The table lists the net spin moment per atom and volume per atom of 10 crystals that contain silver, calculated with PBE+U in VASP. Whether each of these crystals can actually be made was not shown by the calculations. Some of them exist only on paper.

\begin{tabular}{lrrr}
\hline
crystal & structure & net moment per atom (μB) & volume per atom (Å³) \\
\hline
La4CoAgO8 & Cmmm & 0.00 & 14.7 \\
Mn2Ag2Ge2O7 & Ama2 & 0.00 & 14.9 \\
Fe3AgF10 & Cc & 0.00 & 15.7 \\
CrTlAg2F6 & P4/mnc & 0.30 & 16.7 \\
Cs2V3AgF12 & R-3m & 0.33 & 17.7 \\
CoAg3F6 & R-3 & 0.40 & 15.8 \\
KMn2Ag7O6 & C2/m & 0.49 & 15.7 \\
CoCuAgF6 & P4\_2nm & 0.56 & 13.0 \\
V2MnAgO6 & Cmcm & 0.60 & 10.7 \\
Gd3Ag2As3 & P6\_3/mmc & 2.67 & 23.2 \\
\hline
\end{tabular}

In these results, volume per atom and net spin moment per atom did not appear to be related in any clear way.